Each of the 7 crystals of space group P3m1 that contain carbon in the table has its formation energy and density listed, as calculated with SevenNet-l3i5 in SevenNet. Calculations like these leave open whether every crystal can be made, and a few of them exist only on paper.

```
crystal      formation energy (eV/atom)  density (g/cm³)
Zr4TaV3C4N4                      −0.638            7.316
TaVWC3                           −0.302           12.191
WSi2C3                            0.017            6.796
SiC3                              0.541            3.312
Si7C9                             0.433            3.146
HfVCN                            −0.958           10.042
HfSiC2                           −0.120            7.205
```

The density and the formation energy tend to move in opposite directions: a higher density usually comes with a lower formation energy. An exception appears with TaVWC3 (density 12.191 g/cm³, formation energy −0.302 eV/atom) and Zr4TaV3C4N4 (density 7.316 g/cm³, formation energy −0.638 eV/atom): the crystal with the higher density, TaVWC3, has the higher formation energy.